## Formation energy and mean nearest-neighbour distance across crystals that contain antimony

The table lists the formation energy and mean nearest-neighbour distance of 8 crystals that contain antimony, calculated with r2SCAN in VASP. The mean atomic mass does not come from the calculations. It follows from the formula.

```json
[
  {"crystal": "In6Bi2Sb3P (Cm)", "formation energy (eV/atom)": -0.17, "mean nearest-neighbour distance (Å)": 2.76, "mean atomic mass (u)": 125},
  {"crystal": "Sn3Sb4 (P6_3/m)", "formation energy (eV/atom)": 0.22, "mean nearest-neighbour distance (Å)": 2.87, "mean atomic mass (u)": 120},
  {"crystal": "Li2BiSbTe4 (Pmma)", "formation energy (eV/atom)": -0.48, "mean nearest-neighbour distance (Å)": 2.99, "mean atomic mass (u)": 107},
  {"crystal": "La4BiSbO4 (P4/mmm)", "formation energy (eV/atom)": -2.99, "mean nearest-neighbour distance (Å)": 2.63, "mean atomic mass (u)": 95},
  {"crystal": "GaBSb2 (R3m)", "formation energy (eV/atom)": 0.22, "mean nearest-neighbour distance (Å)": 2.39, "mean atomic mass (u)": 81},
  {"crystal": "ScPb2SbO6 (P4/mmm)", "formation energy (eV/atom)": -2.06, "mean nearest-neighbour distance (Å)": 2.16, "mean atomic mass (u)": 68},
  {"crystal": "Al2Ga2SbAs3 (Pmm2)", "formation energy (eV/atom)": -0.44, "mean nearest-neighbour distance (Å)": 2.48, "mean atomic mass (u)": 67},
  {"crystal": "Na3SbO4 (I-43m)", "formation energy (eV/atom)": -1.67, "mean nearest-neighbour distance (Å)": 2.10, "mean atomic mass (u)": 32}
]
```

A larger mean nearest-neighbour distance tends to go with a higher mean atomic mass. Compare Li2BiSbTe4 with In6Bi2Sb3P: Li2BiSbTe4 has the larger mean nearest-neighbour distance (2.99 Å versus 2.76 Å) but the lower mean atomic mass (107 u versus 125 u).

Such calculations leave open whether all these crystals can be made, and several of them exist only as calculated structures.